### Minimum direct gap and maximum atomic spin moment of crystals that contain oxygen

The table below lists the minimum direct gap and maximum atomic spin moment of 6 crystals that contain oxygen, as calculated with LDA in GPAW 26.7.0. All structures used here were previously relaxed with PBEsol. The mean atomic mass in the table is not a result of the calculations but follows directly from the chemical formula.

```
crystal            minimum direct gap (eV)  max. spin moment of an atom (μB)  mean atomic mass (u)
BaFe2SnO6 (R3)                       0.282                             3.547                  46.4
AlFe2BiO6 (R3)                       0.284                             3.482                  44.4
ZnCoSiO4 (Imma)                      0.335                             2.369                  30.9
BaTiFe2O6 (R3)                       0.602                             3.487                  39.3
ScFe2BiO6 (R3)                       0.630                             3.473                  46.2
NaFeO2 (P4_12_12)                    1.207                             3.323                  27.7
```

In general, a larger maximum atomic spin moment goes together with a higher mean atomic mass in this set, although the relation is not strict. An exception is BaTiFe2O6 compared with ScFe2BiO6: its maximum atomic spin moment is larger, 3.487 μB against 3.473 μB, yet its mean atomic mass, 39.3 u, is lower than the 46.2 u of ScFe2BiO6. The largest maximum atomic spin moment in the table belongs to BaFe2SnO6 (3.547 μB), the smallest to ZnCoSiO4 (2.369 μB).